### Crystals of three elements: elastic constant C11, volume per atom and elastic constant C12

These 9 crystals of three elements are listed with their elastic constant C11, volume per atom and elastic constant C12, which we calculated with rVV10 in VASP.

```
crystal    structure  C11 (GPa)  volume per atom (Å³)  C12 (GPa)
MgAsSe3          R-3       80.1                 25.64         24
Al2Cd2Se5      P-3m1       77.6                 25.60         36
MgGa2Se4        R-3m       78.7                 25.24         32
CdPbS2        P4/mmm       96.8                 24.45         55
Ge4Se3S          R3m       90.1                 24.07         27
WTeSe         P6_3mc      145.1                 23.99         30
W3MoSe8        P-6m2      173.9                 21.51         40
GaBP2          P-6m2      228.2                 21.18        112
Mg3BN3        P4/mmm      274.1                 10.91         16
```

- Looking at volume per atom, the range runs from 10.91 Å³ for Mg3BN3 up to 25.64 Å³ for MgAsSe3.
- On the whole, the crystals with a larger volume per atom are the ones with a lower elastic constant C11.
- The trend fails for MgAsSe3 and Al2Cd2Se5. MgAsSe3 leads in volume per atom, 25.64 Å³ to 25.60 Å³, and yet its elastic constant C11 of 80.1 GPa is higher than the 77.6 GPa of Al2Cd2Se5.
- Averaged over the 6 crystals that contain selenium, the volume per atom is 24.34 Å³, against 18.85 Å³ for the rest.